This page collects calculated mean nearest-neighbour distance, elastic constant C44, minimum optical phonon frequency and lattice parameter c for 16 crystals of space group P312 that contain oxygen. The calculations used MACE-MPA-0 in MACE 0.3.16.

| crystal | mean nearest-neighbour distance (Å) | C44 (GPa) | min. optical phonon at Γ (cm⁻¹) | c (Å) |
|---|---|---|---|---|
| LuTiSeO6 | 1.9813 | 73.5 | -149.32 | 4.8571 |
| CaZrMoO6 | 2.0264 | 28.5 | -74.63 | 5.0640 |
| InAg5BiO6 | 2.1735 | 10.9 | 29.48 | 6.4508 |
| InAg5SbO6 | 2.1535 | 17.1 | 36.37 | 6.5910 |
| InAg5PO6 | 2.0187 | 22.7 | 40.61 | 6.4890 |
| PbBiSbO6 | 2.1042 | 33.4 | 61.97 | 5.4910 |
| TaPbAsO6 | 1.9731 | 30.9 | 65.74 | 5.4795 |
| SrNbAsO6 | 1.9643 | 31.7 | 69.59 | 5.4326 |
| BaNbAsO6 | 1.9869 | 31.4 | 70.19 | 5.8394 |
| CaNbAsO6 | 1.9461 | 35.0 | 75.70 | 5.1037 |
| LuTiTeO6 | 2.0271 | 82.1 | 89.44 | 4.7756 |
| SrPtTeO6 | 2.0467 | 32.0 | 113.73 | 5.5505 |
| LaTiSO6 | 1.8334 | 55.7 | 115.97 | 5.1455 |
| YTiSO6 | 1.8254 | 61.6 | 124.48 | 4.8968 |
| LuTiSO6 | 1.8184 | 70.2 | 126.77 | 4.7797 |
| ScTiSO6 | 1.8065 | 81.4 | 139.67 | 4.6460 |

Where the minimum optical phonon frequency is higher, the mean nearest-neighbour distance is usually smaller. The tendency does not hold for PbBiSbO6 compared with LuTiSeO6. PbBiSbO6 has the higher minimum optical phonon frequency, 61.97 cm⁻¹ against -149.32 cm⁻¹. Its mean nearest-neighbour distance of 2.1042 Å is still larger than the 1.9813 Å of LuTiSeO6. A negative frequency in the table below is an imaginary one. Its presence tells us the structure cannot stay in this form. Not every crystal here is known to be makeable. Calculations like these cannot settle that. Some exist only on paper.